A data brief on crystals of three elements: minimum optical phonon frequency, maximum zone-centre phonon frequency without LO shift and volume per atom

Listed here are 11 crystals of three elements together with their minimum optical phonon frequency, maximum zone-centre phonon frequency without LO shift and volume per atom. The values come from MACE-MPA-0 calculations run in MACE. The mean atomic mass in the table follows from the chemical formula alone.

```
crystal        structure  min. optical phonon at Γ (cm⁻¹)  max. phonon at Γ, no LO shift (cm⁻¹)  volume per atom (Å³)  mean atomic mass (u)
Pb3PN              Pm-3m                             -235                                 79.33                  24.4                   133
NaV2S4              P2/m                              -91                                331.28                  19.1                    36
Sr3TiO5           I4/mcm                              -87                                757.14                  15.7                    43
ZnAgN       half-Heusler                              -79                                145.82                  13.8                    62
PbSbO2          P6_3/mmc                              -43                                433.86                  19.1                    90
Zr3Hf2Se10        I4/mmm                              -26                                172.53                  23.7                    95
NbCrSe4             Cmmm                               25                                215.24                  22.5                    77
GaIn3P4             Cmmm                               43                                265.55                  20.1                    67
GePb6C5             P31m                               51                                403.42                  20.8                   115
Zr5C2N3           I4/mmm                              111                                533.37                  12.6                    52
MgSnN2              P3m1                              115                                631.17                  14.5                    43
```

Crystals with a larger volume per atom tend to have a higher mean atomic mass as well. One exception is NaV2S4. Its volume per atom of 19.1 Å³ is larger than the 13.8 Å³ of ZnAgN, but its mean atomic mass, 36 u, is lower than that of ZnAgN, 62 u. The volume per atom ranges from 12.6 Å³ for Zr5C2N3 to 24.4 Å³ for Pb3PN. When reading the phonon frequencies in this table, treat a negative value as an imaginary frequency. It indicates that this form of the structure is not stable.